Table of band gaps, crystals of space group P3m1

Calculations with HSE06 in the unnamed plane-wave code gave the band gaps shown here. The set covers 11 crystals of space group P3m1. Structures come from an earlier relaxation with PBEsol. The column of mean atomic mass needs no calculation. The formula fixes it.

\begin{tabular}{lrr}
\hline
crystal & band gap (eV) & mean atomic mass (u) \\
\hline
MgGeN2 & 1.4 & 31.2 \\
Al3Sb2P & 1.0 & 59.2 \\
LaAgSO & 1.1 & 73.7 \\
Sr4AlGa3Si4H4 & 0.8 & 43.9 \\
B3Sb2P & 1.0 & 51.2 \\
Si3CO8 & 6.9 & 18.7 \\
In3Sb2P & 0.0 & 103.2 \\
TiTa3N2 & 0.0 & 103.1 \\
Ga3Sb2P & 0.0 & 80.6 \\
YAlAsN & 2.4 & 51.2 \\
ZnSnO2 & 0.3 & 54.0 \\
\hline
\end{tabular}

- Group 1: the 3 crystals that contain oxygen, mean band gap 2.8 eV. Group 2: all others, mean band gap 0.8 eV.
- A larger band gap usually goes with a lower mean atomic mass in this table.
- Compare LaAgSO and Sr4AlGa3Si4H4. LaAgSO has the larger band gap, 1.1 eV against 0.8 eV. Its mean atomic mass, 73.7 u, is still higher than the 43.9 u of Sr4AlGa3Si4H4.